Densities of states near the Fermi level of crystals of four elements

The values in the table are computed ones: the densities of states near the Fermi level of 11 crystals of four elements, from PBE runs in VASP 6.6.1. We list the mean atomic mass as well, but it is fixed by the formula and not computed in these runs.

```
crystal     structure  mean atomic mass (u)  DOS within 0.2 eV of the Fermi level (states/eV per atom)
In2Au6PdBi       P3m1                172.69                                                       0.38
ZrInCuBi       P4/nmm                119.64                                                       0.44
W2MoSiC2         Amm2                 85.96                                                       0.43
HfNbW2C4         Pmm2                 85.89                                                       0.62
BaAlCdSi2        P3m1                 66.58                                                       0.47
YGaIn2P4         Pmm2                 64.02                                                       0.46
Ru2SnPbO6      P4/mmm                 62.40                                                       0.53
TiCo2PtSi4         Pm                 59.14                                                       0.58
ZrTiNb2N4        C2/m                 47.62                                                       0.35
Li2ReMoO6         R-3                 39.20                                                       0.45
SrCaVO4          I4mm                 34.66                                                       0.32
```

Knowing the mean atomic mass of a crystal in this table tells you little about its density of states near the Fermi level. HfNbW2C4 has the highest density of states near the Fermi level in the table, at 0.62 states/eV per atom, and SrCaVO4 has the lowest density of states near the Fermi level, at 0.32 states/eV per atom.